### A table of crystals that contain oxygen with their volume per atom, density and formation energy

Using SevenNet 0.13.0 with SevenNet-l3i5, the volume per atom, density and formation energy were calculated for each of 11 crystals that contain oxygen, and the table records the results.

```
crystal                volume per atom (Å³)  density (g/cm³)  formation energy (eV/atom)
Sr2ZrHfO6 (P4/m)                      14.19             6.33                       -3.31
Lu2O3 (R-3c)                          13.62             9.70                       -3.66
Ba2NbSnO6 (P4/mmm)                    14.69             6.58                       -2.46
MgZr2O5 (Cmcm)                        13.96             4.26                       -3.16
La2AlGaO6 (R-3)                       11.64             6.71                       -2.99
LaAl2BiO6 (P4/nbm)                    11.07             7.47                       -2.68
La2LuAlO6 (Cm)                        14.78             6.47                       -3.28
Li4Ti2SiSnO10 (P-4m2)                 11.44             3.47                       -2.45
SrRu2PbO6 (Pmn2_1)                    12.66             7.77                       -1.35
BaPbO3 (Imma)                         16.53             7.89                       -1.70
Ce2AlRuO6 (P4/mmm)                    11.67             7.18                       -2.48
```

At one end of the range stood Lu2O3, with a density of 9.70 g/cm³, the highest density in the table. At the other end stood Li4Ti2SiSnO10, with 3.47 g/cm³. Knowing the density of a crystal in this set did not tell us much about its formation energy.